For 9 crystals that contain strontium I have put together the band gap and effective electron mass below. None of these numbers are measured. They come from vdW-DF-C09 calculations run in SIESTA. The crystal structures themselves had been relaxed beforehand with a different method, PBEsol.

| crystal | band gap (eV) | electron mass (mₑ) |
|---|---|---|
| SrLi2Nb2O7 (I4/mmm) | 1.486 | 0.396 |
| SrZrSnPbO6 (I-4) | 3.298 | 0.420 |
| Sr2ZrPbO6 (P4/m) | 1.319 | 0.317 |
| Sr2ZrHfO6 (P4mm) | 3.381 | 0.562 |
| Sr2ZrSnO6 (P4/m) | 3.145 | 0.432 |
| SrCaZr2O6 (I-42m) | 3.725 | 0.886 |
| SrPbSb4O12 (P-31m) | 2.423 | 0.384 |
| Sr2ZrHfO6 (I4/m) | 3.838 | 0.658 |
| SrCaSn2O6 (I-42m) | 1.891 | 0.287 |

There is a tendency for a larger effective electron mass to go with a larger band gap. It is a tendency, not a strict rule. The tendency does not hold for SrLi2Nb2O7 and SrPbSb4O12. Although SrLi2Nb2O7 has a larger effective electron mass (0.396 mₑ against 0.384 mₑ), its band gap (1.486 eV) is smaller than that of SrPbSb4O12 (2.423 eV).

Sr2ZrHfO6 (I4/m) has the largest band gap in the table, at 3.838 eV. The smallest band gap belongs to Sr2ZrPbO6, at 1.319 eV. Averaged over the 6 crystals that contain zirconium, the band gap is 3.118 eV. For the remaining crystals the mean is 1.933 eV.